Crystals of four elements: density and elastic constant C12 from calculation

The table below lists the density and elastic constant C12 of 11 crystals of four elements, all calculated with HSE06 in the unnamed code.

```json
[
  {"crystal": "TiMnIrGe", "structure": "F-43m", "density (g/cm³)": 11.54, "C12 (GPa)": 159},
  {"crystal": "Zn2AlAuTe4", "structure": "I-42m", "density (g/cm³)": 6.09, "C12 (GPa)": 40},
  {"crystal": "AlGaAu2O4", "structure": "R-3m", "density (g/cm³)": 9.95, "C12 (GPa)": 103},
  {"crystal": "YInCO", "structure": "P6_3mc", "density (g/cm³)": 6.19, "C12 (GPa)": 76},
  {"crystal": "Ca6SiGeO2", "structure": "P4/mmm", "density (g/cm³)": 2.97, "C12 (GPa)": 27},
  {"crystal": "MgZn3C4N8", "structure": "R-3m", "density (g/cm³)": 3.66, "C12 (GPa)": 64},
  {"crystal": "MgSn3C4N8", "structure": "R-3m", "density (g/cm³)": 3.77, "C12 (GPa)": 40},
  {"crystal": "Ca2AuBrO2", "structure": "R-3m", "density (g/cm³)": 5.38, "C12 (GPa)": 47},
  {"crystal": "Ba2TiTaO6", "structure": "Fm-3m", "density (g/cm³)": 7.57, "C12 (GPa)": 113},
  {"crystal": "HfTi3CN3", "structure": "Pm-3m", "density (g/cm³)": 7.72, "C12 (GPa)": 150},
  {"crystal": "AlB2SbP2", "structure": "P3m1", "density (g/cm³)": 3.86, "C12 (GPa)": 51}
]
```

In most cases, a higher density goes together with a higher elastic constant C12. Compared with MgZn3C4N8, Zn2AlAuTe4 has a higher density (6.09 g/cm³ vs. 3.66 g/cm³) and still a lower elastic constant C12 (40 GPa vs. 64 GPa), contrary to the trend. The 3 crystals that contain titanium have a mean density of 8.94 g/cm³, compared with 5.23 g/cm³ for the rest. At the upper end of the range of density lies TiMnIrGe with 11.54 g/cm³, and at the lower end Ca6SiGeO2 with 2.97 g/cm³.